### Density, product of resistivity and mean free path and formation energy computed for crystals that contain cobalt

What follows are calculated density, product of resistivity and mean free path and formation energy for 13 crystals that contain cobalt. I did the calculations in VASP at the PBEsol level.

\begin{tabular}{lrrr}
\hline
crystal & density (g/cm³) & resistivity × mean free path (×10⁻¹⁶ Ω m²) & formation energy (eV/atom) \\
\hline
CoAu3 (Cu3Au type) & 17.3 & 8.4 & 0.25 \\
AlCoIr2 (P3m1) & 14.9 & 7.9 & -0.16 \\
MnCo2Pt (Pmmm) & 13.2 & 5.7 & 0.02 \\
Co4Ir (I4/mmm) & 12.7 & 5.6 & 0.07 \\
TiCoCuPt (P4mm) & 11.7 & 21.2 & -0.28 \\
MnGaCo2 (Heusler) & 9.0 & 26.1 & -0.25 \\
Fe2CoNi (P-6m2) & 9.0 & 5.8 & 0.07 \\
FeCo (P4/nmm) & 8.8 & 7.2 & 0.05 \\
BeGaCo2 (Heusler) & 8.1 & 9.5 & -0.33 \\
LaCo2Ge2 (I4/mmm) & 8.1 & 13.5 & -0.64 \\
AlCo2Cu (P4/mmm) & 7.8 & 8.1 & -0.13 \\
Ti2CoCu (P4mm) & 6.8 & 11.1 & -0.14 \\
TiAlCoNi (P4mm) & 6.5 & 8.8 & -0.54 \\
\hline
\end{tabular}

There is a loose tendency for crystals with a larger product of resistivity and mean free path to have a lower formation energy. Compare CoAu3 with MnCo2Pt. The product of resistivity and mean free path of CoAu3 is 8.4 ×10⁻¹⁶ Ω m², that of MnCo2Pt 5.7 ×10⁻¹⁶ Ω m², but the formation energy of CoAu3, 0.25 eV/atom, is higher than that of MnCo2Pt, 0.02 eV/atom. I get the largest product of resistivity and mean free path for MnGaCo2 (26.1 ×10⁻¹⁶ Ω m²) and the smallest product of resistivity and mean free path for Co4Ir (5.6 ×10⁻¹⁶ Ω m²).